For 14 films that contain nitrogen, the density of states near the Fermi level and work function below were calculated with LDA using CP2K.

```
crystal           crystal structure                    film  DOS within 0.2 eV of the Fermi level (states/eV per atom)  work function (eV)
Al3B2N5(001)                      –  10 Å, B at the surface                                                      0.101               7.399
ZrN(001)                  rock salt                   6.8 Å                                                      0.338               2.600
Ag3NO3(010)                       –   9 Å, N at the surface                                                      0.412               5.867
ScTiN2(010)                    Pmmn                   4.4 Å                                                      0.418               2.610
Ti5VN6(100)                    C2/m                  18.8 Å                                                      0.447               3.326
TiN(110)                  rock salt                   7.5 Å                                                      0.489               3.351
VMoN2(10-10)                  P-3m1                   9.6 Å                                                      0.491               4.890
Ti2N(001)                  I4_1/amd                   8.7 Å                                                      0.547               3.766
TiMo3C2N2(11-20)              P-3m1                   7.1 Å                                                      0.566               4.317
VN(11-20)                   WC type                   6.8 Å                                                      0.650               4.452
In5As3N2(001)                     –  14 Å, N at the surface                                                      0.693               4.864
Ti4CN(100)                    I-4m2                   4.2 Å                                                      0.803               3.691
V2CN(110)                    P4/mmm                   6.2 Å                                                      0.831               4.422
ZrTiN(100)                   Pmn2_1                   4.8 Å                                                      1.003               3.599
```

In this table, the work function does not follow the density of states near the Fermi level in any clear way. The density of states near the Fermi level of Ag3NO3(010) (0.412 states/eV per atom) nearly matches that of ScTiN2(010) (0.418 states/eV per atom), while the work function differs clearly, 5.867 eV against 2.610 eV.